The table lists the band gaps of 10 crystals of space group P-3m1, calculated with G0W0@PBEsol in VASP 6.6.1. Each structure was first relaxed with r2SCAN. No calculation is needed for the mean atomic mass: the formula gives it.

| crystal | band gap (eV) | mean atomic mass (u) |
|---|---|---|
| Mg3P2 | 1.80 | 27.0 |
| Si5Ge | 0.78 | 35.5 |
| Al3Co2 | 0.00 | 39.8 |
| CaBe2As2 | 1.39 | 41.6 |
| MgHfIn2O6 | 2.81 | 52.8 |
| Al3Pd2 | 0.00 | 58.8 |
| Mg3Sb2 | 0.56 | 63.3 |
| Rb2PtC2 | 1.57 | 78.0 |
| Cs2PtC2 | 1.76 | 97.0 |
| Pb2SeS | 0.76 | 131.4 |

These data show no clear trend of band gap with mean atomic mass.